A table of net spin moments per atom for crystals of space group P-4m2

Using SIESTA 5.4.2 with AM05, the net spin moments per atom were calculated for 6 crystals of space group P-4m2. The table below shows what came out. The crystal structures used here were relaxed beforehand with a different method, PBEsol. The mean atomic mass is not a result of the calculations. It follows directly from the chemical formula.

| crystal | net moment per atom (μB) | mean atomic mass (u) |
|---|---|---|
| Mn3NiN | 0.00 | 47.50 |
| Mn3CuN | 0.00 | 48.47 |
| HfVO4 | 0.17 | 48.90 |
| TaVO4 | 0.33 | 49.31 |
| AlFeCu3Pd3 | 0.46 | 74.09 |
| AlFeNi3Pd3 | 0.62 | 72.27 |

Comparing any two crystals in the table, the one with the larger net spin moment per atom will usually have the higher mean atomic mass too. This is a general pattern rather than a rule without exceptions. We can see an exception when we compare AlFeNi3Pd3 with AlFeCu3Pd3. AlFeNi3Pd3 has the larger net spin moment per atom (0.62 μB against 0.46 μB), and yet its mean atomic mass of 72.27 u is lower than the 74.09 u of AlFeCu3Pd3.